Here are 10 crystals of space group I4/mcm with their elastic constant C33, elastic constant C11 and Poisson's ratio. These values come from PET-OMAD-S calculations run in UPET 0.3.1.

```
crystal,C33 (GPa),C11 (GPa),Poisson's ratio
HfV4Si3,280,370.50,0.261
CsInSe2,72,34.70,0.258
Mn2B,497,515.31,0.268
Zr2Fe,167,171.85,0.400
Mg5Ge3H,86,100.29,0.283
Hf2Ge,213,203.39,0.251
Ni2B,386,409.81,0.328
Cr2B,433,477.23,0.236
BaZrO3,300,251.80,0.287
RbInTe2,43,21.26,0.233
```

- The elastic constant C11 ranges from 21.26 GPa for RbInTe2 up to 515.31 GPa for Mn2B.
- Elastic constant C11 and elastic constant C33 broadly move in the same direction in this set: a higher elastic constant C11 tends to come with a higher elastic constant C33.
- HfV4Si3 and BaZrO3 go against the trend. The elastic constant C11 is higher for HfV4Si3 (370.50 GPa versus 251.80 GPa), but the elastic constant C33 of HfV4Si3 (280 GPa) is lower than that of BaZrO3 (300 GPa).
- The mean elastic constant C11 is 467.45 GPa for the 3 crystals that contain boron and 164.83 GPa for all the others.